# Crystals that contain tin and their net spin moment per atom and mean nearest-neighbour distance

For 7 crystals that contain tin, net spin moment per atom and mean nearest-neighbour distance were calculated with VASP at the PBE level, and the results are collected below.

| crystal | structure | net moment per atom (μB) | mean nearest-neighbour distance (Å) |
|---|---|---|---|
| VGeSnC | P-4m2 | 0.3 | 2.2416 |
| ZnCuSn2O6 | Cm | 0.1 | 2.0002 |
| PrAuSn | P6_3/mmc | 0.7 | 2.9618 |
| HfFe2SnSb | I4mm | 0.0 | 2.6878 |
| Cu2GeSnO6 | R3 | 0.2 | 1.9806 |
| In2CuSnO6 | P-6m2 | 0.1 | 2.0387 |
| Sr4Ti2NbSnO12 | I4/mmm | 0.0 | 2.1609 |

Across these crystals, mean nearest-neighbour distance does not follow net spin moment per atom in any obvious way. At 2.9618 Å, the mean nearest-neighbour distance of PrAuSn is the largest in the set, while Cu2GeSnO6 comes lowest with 1.9806 Å.